The following table gathers calculated band gap, formation energy and volume per atom for 14 crystals of four elements. The calculations were performed in the unnamed code at the PBEsol level.

```
crystal,band gap (eV),formation energy (eV/atom),volume per atom (Å³)
HfTa5Si3C3 (Cm),0.00,-0.4857,13.93
ZnSnSbAs (R3m),0.00,-0.0505,27.72
Al3AgPtRh (P4mm),0.00,-0.6994,14.45
Mg2HfGeO6 (R3),3.98,-2.6750,10.56
MnZnAl4Te8 (C2),0.44,-0.3335,30.00
AlIn3C2O2 (P3m1),0.00,-0.2362,15.24
YAlBi2O6 (P4/mmm),0.00,-1.8607,13.18
TaNbCN (I-4m2),0.00,-0.9016,10.73
Li8Ag4BiSb3 (P-43m),0.00,-0.4485,17.89
Ca2TiCrO6 (P4/mmm),0.00,-2.8122,10.85
CrW2MoN4 (P3m1),0.00,-0.5145,9.46
Zn2CdCo6Si3 (Cmmm),0.00,-0.3708,11.32
Ti4CoNi3Si4 (Pm),0.00,-0.9066,12.75
W4MoSi7Ge3 (Cm),0.00,-0.3418,13.80
```

Of the crystals in the table, MnZnAl4Te8 has the largest volume per atom, at 30.00 Å³, and CrW2MoN4 the smallest, at 9.46 Å³. There is a general tendency for the formation energy to be higher in those crystals whose volume per atom is larger. The tendency does not hold for Al3AgPtRh and Zn2CdCo6Si3. Although the volume per atom of Al3AgPtRh is larger (14.45 Å³ as against 11.32 Å³), its formation energy of −0.6994 eV/atom is lower than the −0.3708 eV/atom of Zn2CdCo6Si3. A mean volume per atom of 23.01 Å³ is found for the 3 crystals that contain zinc, and one of 12.99 Å³ for the remaining crystals.